In this round I calculated minimum direct gaps for 6 crystals of four elements using CP2K 2026.2 with PBE+D3, and I list the values here. I did not relax the structures in this step. They come from an earlier relaxation with LDA. Unlike the other columns, the mean atomic mass needs no calculation beyond the formula.

| crystal | minimum direct gap (eV) | mean atomic mass (u) |
|---|---|---|
| MgZn2CdO4 (Pm) | 0.8 | 41.4 |
| Ge4SN4O (Cm) | 2.9 | 39.5 |
| Cd4PbSeS4 (I-4m2) | 1.1 | 86.4 |
| MgGaInO4 (R3m) | 2.5 | 39.0 |
| Cd6Te3SeS2 (Cm) | 0.6 | 100.0 |
| Ag2SiTeO6 (R3) | 0.5 | 46.7 |

The minimum direct gap ranges from 0.5 eV for Ag2SiTeO6 to 2.9 eV for Ge4SN4O. As far as I can see, the minimum direct gap tends to run against the mean atomic mass: where the mean atomic mass is higher, the minimum direct gap is usually smaller. The trend does not hold for Ge4SN4O and MgGaInO4. Although the mean atomic mass of Ge4SN4O is higher (39.5 u compared with 39.0 u), its minimum direct gap of 2.9 eV is larger than the 2.5 eV of MgGaInO4.